The maximum shift of a host atom, defect formation energy and outward shift of the neighbours of germanium vacancies

In the following table I have gathered the maximum shift of a host atom, defect formation energy and outward shift of the neighbours of 9 germanium vacancies, which were obtained from r2SCAN calculations carried out in the unnamed code.

| crystal | crystal structure | defect | max. shift of a host atom (Å) | defect formation energy (eV) | mean outward shift of neighbours (Å) |
|---|---|---|---|---|---|
| NiRuSiGe | P2_1 | Ge vacancy, cell of 31 atoms | 0.228 | 1.822 | -0.1 |
| GaFe3Ge2 | P6/mmm | Ge vacancy, cell of 35 atoms | 0.093 | 2.253 | 0.0 |
| SiGe2C | P3m1 | Ge vacancy (next to 3 Ge and 1 Si), cell of 31 atoms | 0.457 | -0.409 | -0.4 |
| Si3Ge | P3m1 | Ge vacancy (site 4 of 4), cell of 47 atoms | 0.395 | 3.911 | -0.3 |
| Ti5Ge3O | P6_3/mcm | Ge vacancy, cell of 35 atoms | 0.113 | 3.386 | 0.0 |
| Ti10Si3Ge3 | P-62m | Ge vacancy, cell of 31 atoms | 0.090 | 4.076 | 0.0 |
| CuIrGeS4 | Imma | Ge vacancy, cell of 27 atoms | 0.148 | 3.520 | 0.0 |
| SiGe2Pb | Cm | Ge vacancy (site 3 of 4), cell of 31 atoms | 0.579 | 1.572 | -0.3 |
| Si2Ge9C | P3m1 | Ge vacancy (site 7 of 9), cell of 47 atoms | 0.458 | 2.083 | 0.0 |

In most cases, the crystals with a larger maximum shift of a host atom are the ones whose defect formation energy is lower, so the two properties tend to change in opposite directions. The Ge vacancy in Si3Ge does not follow this trend, however: its maximum shift of a host atom is larger than that of the Ge vacancy in GaFe3Ge2 (0.395 Å against 0.093 Å), yet its defect formation energy, 3.911 eV, is higher than the 2.253 eV of the Ge vacancy in GaFe3Ge2.

All defects considered here are neutral, and their energies refer to atoms exchanged with the pure elements.